The mean nearest-neighbour distance and formation energy of crystals of space group Im-3m that contain gold

Using UPET with PET-OMat-S, the mean nearest-neighbour distance and formation energy were calculated for each of 8 crystals of space group Im-3m that contain gold, and the table records the results.

```
crystal  mean nearest-neighbour distance (Å)  formation energy (eV/atom)
Y3ScAu4                               3.0811                     −0.8496
NbAu7                                 2.8659                      0.1340
Au7Mo                                 2.8576                      0.2506
Au7W                                  2.8495                      0.3630
FeAu7                                 2.8334                      0.1081
Au5W3                                 2.8144                      0.6936
Au3W5                                 2.7856                      0.6115
NiAu4                                 2.5088                      0.2544
```

In this set, the mean nearest-neighbour distance ranged from 2.5088 Å for NiAu4 to 3.0811 Å for Y3ScAu4. When the crystals were compared by formation energy and by mean nearest-neighbour distance, a higher formation energy was mostly matched by a smaller mean nearest-neighbour distance. This did not hold for Au7Mo and FeAu7. Although the formation energy was higher for Au7Mo (0.2506 eV/atom) than for FeAu7 (0.1081 eV/atom), the mean nearest-neighbour distance of Au7Mo (2.8576 Å) was larger than that of FeAu7 (2.8334 Å). We also recorded an exception for Au5W3 against NiAu4. With formation energy values of 0.6936 eV/atom and 0.2544 eV/atom, Au5W3 was the one with the higher formation energy, but its mean nearest-neighbour distance (2.8144 Å) was larger than that of NiAu4 (2.5088 Å).